Computed phonon-limited resistivity at 300 K and volume per atom of crystals of space group P-3m1 that contain tin

For 12 crystals of space group P-3m1 that contain tin, the phonon-limited resistivity at 300 K and volume per atom given here come from PBEsol calculations run in the unnamed code.

\begin{tabular}{lrr}
\hline
crystal & resistivity from phonons at 300 K (μΩ cm) & volume per atom (Å³) \\
\hline
Ag3Sn & 6.5 & 18.8 \\
NiCuSn2 & 6.5 & 17.4 \\
CuAuSn2 & 7.7 & 20.3 \\
CuAgSn2 & 8.0 & 20.3 \\
Ag2AuSn & 8.5 & 18.8 \\
CuPdSn2 & 8.5 & 19.0 \\
PdPtSn2 & 8.7 & 19.9 \\
NiAuSn2 & 10.6 & 19.2 \\
AgAuSn2 & 11.1 & 22.6 \\
AuRhSn2 & 11.5 & 20.3 \\
AgPdSn2 & 11.6 & 21.0 \\
AuPdSn2 & 12.3 & 20.9 \\
\hline
\end{tabular}

Where the volume per atom is larger, the phonon-limited resistivity at 300 K is mostly higher too. Compare CuAuSn2 with NiAuSn2: the volume per atom is 20.3 Å³ against 19.2 Å³, while the phonon-limited resistivity at 300 K is 7.7 μΩ cm against 10.6 μΩ cm, so the phonon-limited resistivity at 300 K of CuAuSn2 is lower despite its larger volume per atom. Another counterexample comes from CuAgSn2, whose volume per atom (20.3 Å³) is larger than that of PdPtSn2 (19.9 Å³). Its phonon-limited resistivity at 300 K, however, is lower, at 8.0 μΩ cm versus 8.7 μΩ cm for PdPtSn2. For the 4 crystals that contain copper, the mean phonon-limited resistivity at 300 K comes to 7.7 μΩ cm, while the other crystals give 10.1 μΩ cm.